### Films with (10-10) faces: calculated mean nearest-neighbour distance and work function

Listed below are 15 films with (10-10) faces together with their mean nearest-neighbour distance and work function, as calculated with PBE using the unnamed code.

```
crystal              crystal structure    film  mean nearest-neighbour distance (Å)  work function (eV)
Ba4CdHgSn2(10-10)                 R-3m   8.7 Å                                 3.52                2.75
Zr3HfNb2C3N3(10-10)               P31m  14.3 Å                                 2.19                3.52
NbC(10-10)                   NiAs type  10.8 Å                                 2.20                3.54
SrCu4As2(10-10)                   R-3m   6.1 Å                                 2.49                3.74
NbAl5(10-10)                    P6_322  13.0 Å                                 2.75                3.95
ZrTi2C3(10-10)                   P-3m1   8.2 Å                                 2.08                4.00
HfOs2(10-10)                  P6_3/mmc   4.5 Å                                 2.64                4.05
TaNb5N6(10-10)                   P-62m  13.3 Å                                 2.18                4.05
Li2Ga4PtRh(10-10)                 R-3m   6.3 Å                                 2.58                4.10
Al5W(10-10)                     P6_322   4.3 Å                                 2.64                4.49
TiReSi(10-10)                    P-62m  13.8 Å                                 2.50                4.50
FePt(10-10)                       R-3m   5.5 Å                                 2.57                4.83
ReB2(10-10)                   P6_3/mmc   7.6 Å                                 1.91                4.85
PtSn3Te8(10-10)                  P-3m1  11.1 Å                                 2.87                4.89
CoPdO2(10-10)                     R-3m   5.8 Å                                 1.87                5.08
```

Among these crystals, Ba4CdHgSn2(10-10) has the largest mean nearest-neighbour distance, at 3.52 Å, and CoPdO2(10-10) the smallest, at 1.87 Å. Here the work function varies without clear regard to the mean nearest-neighbour distance.